## Comparing density and mean nearest-neighbour distance across crystals with the Heusler structure

We calculated density and mean nearest-neighbour distance for 10 crystals with the Heusler structure. The method was PET-OMat-S and the program was UPET. The results are collected in the table below. One column needs no calculation at all. The mean atomic mass comes straight from the chemical formula.

| crystal | mean atomic mass (u) | density (g/cm³) | mean nearest-neighbour distance (Å) |
|---|---|---|---|
| FeRu2Si | 71.5 | 9.2 | 2.56 |
| AlFe2Mo | 58.7 | 7.8 | 2.53 |
| AlFeCo2 | 50.2 | 7.2 | 2.46 |
| MnAlCu2 | 52.3 | 6.7 | 2.57 |
| MgAlIr2 | 108.9 | 12.7 | 2.65 |
| AlCu2Au | 87.8 | 10.4 | 2.63 |
| MnInNi2 | 71.8 | 8.7 | 2.62 |
| V2FeSi | 46.5 | 6.2 | 2.53 |
| LuInAu2 | 170.9 | 13.8 | 2.99 |
| TiRe2Mo | 129.1 | 14.0 | 2.71 |

- Compare the columns for mean atomic mass and mean nearest-neighbour distance. Where the mean atomic mass is higher, the mean nearest-neighbour distance is mostly larger too.
- The tendency does not hold everywhere. Take FeRu2Si and MnAlCu2. The mean atomic mass of FeRu2Si is 71.5 u and that of MnAlCu2 is 52.3 u, so FeRu2Si has the higher mean atomic mass. Even so, the mean nearest-neighbour distance of FeRu2Si is smaller than that of MnAlCu2, 2.56 Å compared with 2.57 Å.
- Of all the crystals here, LuInAu2 has the largest mean nearest-neighbour distance, with 2.99 Å. The smallest mean nearest-neighbour distance is found for AlFeCo2, with 2.46 Å.